This entry gives the calculated volume per atom and Poisson's ratio for 12 crystals that contain zinc, obtained with PBE in the unnamed plane-wave code.

<table>
<tr><th>crystal</th><th>volume per atom (Å³)</th><th>Poisson's ratio</th></tr>
<tr><td>ZnCdSn2O6 (R3)</td><td>12.681</td><td>0.370</td></tr>
<tr><td>Zn2NiPd (Pmmm)</td><td>13.282</td><td>0.322</td></tr>
<tr><td>ZrZnF6 (Fm-3m)</td><td>16.925</td><td>0.336</td></tr>
<tr><td>ZnSiO3 (Ibam)</td><td>14.378</td><td>0.388</td></tr>
<tr><td>ZnAlGaSe4 (I-4)</td><td>24.955</td><td>0.237</td></tr>
<tr><td>ZnHgSeS (P3m1)</td><td>25.152</td><td>0.332</td></tr>
<tr><td>Mg3Zn3N4 (P2/m)</td><td>12.416</td><td>0.323</td></tr>
<tr><td>MgZnSe2 (P3m1)</td><td>25.262</td><td>0.326</td></tr>
<tr><td>Zn3Hg3TeSe3S2 (P31m)</td><td>26.626</td><td>0.332</td></tr>
<tr><td>Zn3CdTe2Se2 (Fmm2)</td><td>27.948</td><td>0.302</td></tr>
<tr><td>ZnCd3Se4 (P-43m)</td><td>28.067</td><td>0.337</td></tr>
<tr><td>Zn2SiGeAs4 (I-4)</td><td>22.814</td><td>0.239</td></tr>
</table>

The Poisson's ratio ranges from 0.237 for ZnAlGaSe4 to 0.388 for ZnSiO3. The table reveals no clear link between the volume per atom and the Poisson's ratio. With volumes per atom of 24.955 Å³ and 25.262 Å³, ZnAlGaSe4 and MgZnSe2 are close in volume per atom. Their Poisson's ratios, 0.237 and 0.326, are not.